**Volume per atom and minimum direct gap of crystals that contain oxygen**

For 12 crystals that contain oxygen, the table reports the volume per atom and minimum direct gap. These are calculated values: VASP was used with PBE throughout.

| crystal | volume per atom (Å³) | minimum direct gap (eV) |
|---|---|---|
| MgTiCu2O4 (C2/m) | 11.693 | 0.919 |
| HfCd2O4 (Pbam) | 13.472 | 1.371 |
| Li2Si2O5 (Ccc2) | 11.678 | 5.295 |
| In2WO6 (P4_2/mnm) | 12.799 | 1.439 |
| CaTiO3 (Imma) | 11.489 | 2.249 |
| Sr2ScTaO6 (P4/mmm) | 13.655 | 1.503 |
| ScNbO4 (P-4m2) | 10.849 | 2.137 |
| KSrVO4 (Pnma) | 16.097 | 3.761 |
| Ba2LaTaO6 (Amm2) | 18.409 | 2.733 |
| CuScO2 (P3m1) | 11.973 | 1.366 |
| Sr2WO5 (Pnma) | 14.178 | 2.854 |
| La2ScAl3O9 (Cmmm) | 10.615 | 2.426 |

The volume per atom does not follow the minimum direct gap in any clear way here. The minimum direct gap ranges from 0.919 eV for MgTiCu2O4 to 5.295 eV for Li2Si2O5.